### A table of crystals that contain tin and their minimum direct gap and density

Below you will find 8 crystals that contain tin, each with its minimum direct gap and density. These numbers were calculated, not measured: the method is SG4, and the program is VASP 6.6.1.

```
crystal           structure  minimum direct gap (eV)  density (g/cm³)
TiSnO4                I-4m2                      2.7             5.03
SrSnO3     cubic perovskite                      2.2             6.29
SnO2               I4_1/amd                      1.9             6.05
BaSnO3     cubic perovskite                      1.3             7.20
SnO2                   Pbca                      1.2             6.54
SnO2                 rutile                      0.9             6.83
ZnSnP2                I-42d                      0.9             4.61
Cu2ZnSnS4               I-4                      0.2             4.71
```

In this table, the minimum direct gap and the density are not related in any clear way. The density runs from 4.61 g/cm³ for ZnSnP2 up to 7.20 g/cm³ for BaSnO3.